### Crystals that contain nickel: density of states near the Fermi level, Fermi velocity and volume per atom

For 14 crystals that contain nickel we have calculated the density of states near the Fermi level, Fermi velocity and volume per atom with PW91, and the runs were done in GPAW. The results are tabulated below. The column of mean atomic mass comes from the chemical formula, not from the calculations.

```
crystal                mean atomic mass (u)  DOS within 0.2 eV of the Fermi level (states/eV per atom)  mean Fermi velocity (×10⁵ m/s)  volume per atom (Å³)
VNi3 (I4/mmm)                            57                                                        0.7                            2.62                 11.24
NiSb (NiAs type)                         90                                                        0.5                            5.93                 17.59
FeNiAuPt (Pmmm)                         127                                                        0.9                            2.68                 14.42
AlNiAg (I4mm)                            65                                                        0.4                            7.21                 14.21
NiPdPtRu (Pmmm)                         115                                                        1.6                            2.86                 13.98
ScZn2Ni (Heusler)                        59                                                        0.5                            4.87                 14.77
AlNiCu (I4mm)                            50                                                        0.5                            6.59                 12.20
NbNi3 (I4/mmm)                           67                                                        0.4                            3.91                 12.37
NiPdSi (half-Heusler)                    64                                                        0.7                            4.75                 14.22
TaNi2Si (P4mm)                           82                                                        0.7                            3.50                 12.92
AlNi2Ge (Heusler)                        54                                                        0.3                            7.15                 12.40
FeNi3 (Cu3Au type)                       58                                                        0.8                            2.92                 11.12
Ni2RuGe (Heusler)                        73                                                        1.3                            1.73                 12.55
AlNiPt (I4mm)                            94                                                        0.4                            5.21                 13.31
```

There is a general tendency in the table for a higher density of states near the Fermi level to go with a lower Fermi velocity, although it does not hold for every pair. Compare NiSb and NbNi3. Although NiSb has the higher density of states near the Fermi level (0.5 states/eV per atom, with 0.4 states/eV per atom for NbNi3), its Fermi velocity is higher, at 5.93 ×10⁵ m/s against 3.91 ×10⁵ m/s. Another pair that goes against the trend is NiPdPtRu and VNi3. The density of states near the Fermi level of NiPdPtRu is higher (1.6 states/eV per atom vs 0.7 states/eV per atom), but its Fermi velocity of 2.86 ×10⁵ m/s is higher than the 2.62 ×10⁵ m/s of VNi3. The highest Fermi velocity in the table belongs to AlNiAg (7.21 ×10⁵ m/s), and the lowest to Ni2RuGe (1.73 ×10⁵ m/s). Splitting the table, the 4 crystals that contain aluminium average 6.54 ×10⁵ m/s in Fermi velocity, and the rest average 3.58 ×10⁵ m/s.